I ran PBEsol calculations in Quantum ESPRESSO for 16 films that contain nitrogen, and the table collects the resulting minimum direct gap and mean nearest-neighbour distance.

```
crystal          crystal structure                     film  minimum direct gap (eV)  mean nearest-neighbour distance (Å)
SiGeN2O(001)                  P2_1                   19.3 Å                     3.05                               1.6998
GaInAsN(11-20)                P3m1                    3.8 Å                     1.83                               2.0303
MgGeN2(11-20)                  R3m                    6.4 Å                     1.01                               1.8478
ZnGeN2(010)                 P2_1/c                    6.4 Å                     1.59                               1.8406
Si2N2O(010)                 Cmc2_1                    5.5 Å                     2.80                               1.6357
CsReN2F2(001)                 C2/c                    6.1 Å                     1.71                               1.9790
AlBN2(010)                      Cm                    5.4 Å                     2.29                               1.5609
Ga5In2N7(110)                    –  11 Å, In at the surface                     0.22                               1.9572
Ga2AsN(11-20)                  R3m                    7.1 Å                     0.58                               2.0438
YSc2InN4(100)                I-4m2                    6.9 Å                     0.87                               2.2151
Al3Ga2InN6(010)                 Cm                    4.8 Å                     1.47                               1.8544
YScN2(010)                    C2/m                    9.9 Å                     0.68                               2.1483
Sc2InN3(100)                  C2/m                   20.4 Å                     0.90                               2.2220
Al2B2PN3(010)                   Cm                    5.4 Å                     1.85                               1.5561
Sr3CrN3(0001)               P6_3/m                    5.2 Å                     0.46                               2.0699
Al2GaN3(010)                  Imm2                    9.4 Å                     2.44                               1.8589
```

The largest mean nearest-neighbour distance in the table belongs to Sc2InN3(100), at 2.2220 Å, and the smallest to Al2B2PN3(010), at 1.5561 Å. Crystals with a larger mean nearest-neighbour distance mostly turn out to have a smaller minimum direct gap. Sc2InN3(100) and Ga5In2N7(110) break the pattern. With 2.2220 Å, Sc2InN3(100) has the larger mean nearest-neighbour distance (against 1.9572 Å for Ga5In2N7(110)), while its minimum direct gap of 0.90 eV is larger than the 0.22 eV of Ga5In2N7(110). GaInAsN(11-20) and MgGeN2(11-20) also go against the trend. With 2.0303 Å, the mean nearest-neighbour distance of GaInAsN(11-20) is larger than the 1.8478 Å of MgGeN2(11-20), but its minimum direct gap is larger, at 1.83 eV compared with 1.01 eV. With a mean nearest-neighbour distance of 1.9790 Å for CsReN2F2(001) and 1.9572 Å for Ga5In2N7(110), the two are nearly alike in that respect. Their minimum direct gaps, 1.71 eV and 0.22 eV, are not.